For 18 point defects in crystals that contain zirconium, UPET 0.3.1 calculations at the PET-OMAD-S level give the change in volume per atom and distance to the site's neighbours shown below.

| crystal | crystal structure | defect | change in volume (%) | mean distance to neighbours (Å) |
|---|---|---|---|---|
| ZrN | rock salt | 25% P | 14.4 | 2.380 |
| Zr4CN3 | Pm-3m | 25% Pb | 7.8 | 2.349 |
| ZrHf2TiN4 | P2/m | Sn-doped, cell of 32 atoms | 2.6 | 2.264 |
| Zr4Al2CS | P-3m1 | P-doped, cell of 32 atoms | 2.3 | 2.464 |
| ZrHf5CN5 | Cm | P-doped, cell of 48 atoms | 1.9 | 2.429 |
| ZrTa5C6 | P-3m1 | S-doped, cell of 48 atoms | 1.8 | 2.443 |
| ZrTiSiGe | Pm | 25% Al | 1.4 | 2.704 |
| Li2ZrMoO6 | R3 | Ta-doped, cell of 40 atoms | 0.9 | 1.996 |
| ZrHfN2 | C2/m | 6.25% C | 0.5 | 2.248 |
| ZrHf3N4 | I4/mmm | 6.25% C | 0.5 | 2.238 |
| ZrPdAs | P-62m | Al-doped, cell of 27 atoms | 0.3 | 2.706 |
| ZrHf3C2N2 | Pmm2 | 12.5% O | 0.2 | 2.361 |
| ZrHfCO | R3m | N-doped, cell of 28 atoms | -0.2 | 2.306 |
| ZrAg | P4/nmm | Pd-doped, cell of 32 atoms | -0.4 | 3.075 |
| ZrC | P6_3mc | Al-doped, cell of 36 atoms | -1.3 | 2.079 |
| Zr2Hf2WC5 | R-3m | 20% N | -1.4 | 2.303 |
| ZrB2 | P6/mmm | W-doped, cell of 24 atoms | -2.3 | 2.477 |
| Zr3HfN4 | P-3m1 | 16.7% Ti | -2.5 | 2.193 |

No clear link between distance to the site's neighbours and change in volume per atom appears here. The distance to the site's neighbours is largest for Pd-doped ZrAg, at 3.075 Å, and smallest for Ta-doped Li2ZrMoO6, at 1.996 Å.